The table lists the calculated mean nearest-neighbour distance, elastic constant C44 and elastic constant C12 of 17 crystals of space group P3m1, obtained at the SevenNet-0 level with SevenNet.

| crystal | mean nearest-neighbour distance (Å) | C44 (GPa) | C12 (GPa) |
|---|---|---|---|
| VW7N8 | 2.1305 | 87 | 308.19 |
| CrFe8W3 | 2.4263 | 63 | 205.89 |
| AgPt2Ru | 2.7515 | 17 | 196.64 |
| TiNbMoN3 | 2.1410 | 90 | 193.60 |
| NiCu3PtIr | 2.5755 | 45 | 190.45 |
| Zr2Cr2SiC3 | 2.2060 | 125 | 169.38 |
| NiAg2Pt | 2.6765 | 23 | 159.09 |
| Co7Ag2Sn2Bi | 2.5595 | 10 | 136.49 |
| ZrHfSnO6 | 2.2053 | 141 | 136.26 |
| Zn7HgTe2S6 | 2.4099 | 17 | 48.67 |
| Zn2CdHgS4 | 2.4151 | 17 | 44.94 |
| Zn4TeSe3 | 2.5096 | 16 | 43.44 |
| Hg2SeS | 2.6307 | 9 | 39.47 |
| AuSbTe2 | 2.8428 | 1 | 37.62 |
| Al2Ga3InSb6 | 2.7065 | 14 | 32.35 |
| AlGaIn2Sb4 | 2.7560 | 13 | 31.90 |
| ZnCd2HgTe4 | 2.8032 | 9 | 30.33 |

No crystal in the table exceeded the mean nearest-neighbour distance of AuSbTe2, which came to 2.8428 Å, and none fell below the 2.1305 Å of VW7N8. Where the mean nearest-neighbour distance was larger, the elastic constant C44 was usually lower. The tendency did not hold for AgPt2Ru and Co7Ag2Sn2Bi. Although AgPt2Ru had the larger mean nearest-neighbour distance, 2.7515 Å against 2.5595 Å, its elastic constant C44 was higher (17 GPa against 10 GPa).